What you see in the table are the band gaps of 7 crystals that contain oxygen, calculated with PBE using FLEUR. The geometry of each crystal comes from an earlier relaxation with r2SCAN. The mean atomic mass is not a calculated result. It follows directly from the formula.

```
crystal    structure  mean atomic mass (u)  band gap (eV)
CaO        rock salt                    28          3.653
La2ScAlO6     P4/mmm                    45          2.957
BaSrTi2O6       I4mm                    42          1.857
Bi2SeO2       I4/mmm                   106          0.461
BaPbO3          Imma                    79          0.237
Bi2TeO2       I4/mmm                   116          0.000
InHgO2      P6_3/mmc                    87          0.000
```

The band gap and the mean atomic mass mostly pull in opposite directions here. Where the band gap is larger, the mean atomic mass is usually lower. One pair that breaks the pattern is La2ScAlO6 and BaSrTi2O6. The band gap of La2ScAlO6 is 2.957 eV and that of BaSrTi2O6 is 1.857 eV, yet the mean atomic mass of La2ScAlO6, 45 u, is higher than the 42 u of BaSrTi2O6.